The 14 films that contain antimony in the table below were treated with PBE in VASP 6.6.1, and their calculated ionisation energy, mean nearest-neighbour distance and electron affinity are listed.

```
crystal,crystal structure,film,ionisation energy (eV),mean nearest-neighbour distance (Å),electron affinity (eV)
AlIn2SbP2(010),Imm2,4.3 Å,4.50,2.4883,3.63
GaIn4Sb5(010),Cm,7.0 Å,4.60,2.8002,4.31
In5Sb4As(100),I-4m2,7.0 Å,4.61,2.8152,4.29
Cd2Si2SbAs3(11-20),–,"8 Å, Sb at the surface",4.67,2.4494,4.42
Ga2In3Sb4As(11-20),R3m,6.8 Å,4.67,2.6991,4.35
In3SbAsP(100),Imm2,6.6 Å,4.67,2.6663,4.41
Al2Ga3Sb2As3(100),I-4m2,8.4 Å,4.78,2.5197,4.06
AlIn2Sb2As(11-20),P3m1,6.7 Å,4.80,2.6860,4.50
In3SbAs2(100),Imm2,6.7 Å,4.80,2.7056,4.34
Ga5SbAs4(11-20),R3m,8.3 Å,4.85,2.4949,3.91
In3Sb2As(100),Imm2,4.6 Å,4.90,2.7070,3.74
Sb4Te3Se3(010),C2/m,4.2 Å,5.13,2.6660,3.62
Al2GaSb2As(100),Imm2,4.3 Å,5.18,2.5118,3.67
InSbTe3(010),Cc,8.2 Å,5.30,2.8006,4.36
```

The data show no consistent trend linking the electron affinity to the ionisation energy. InSbTe3(010) shows the highest ionisation energy (5.30 eV) and AlIn2SbP2(010) the lowest (4.50 eV).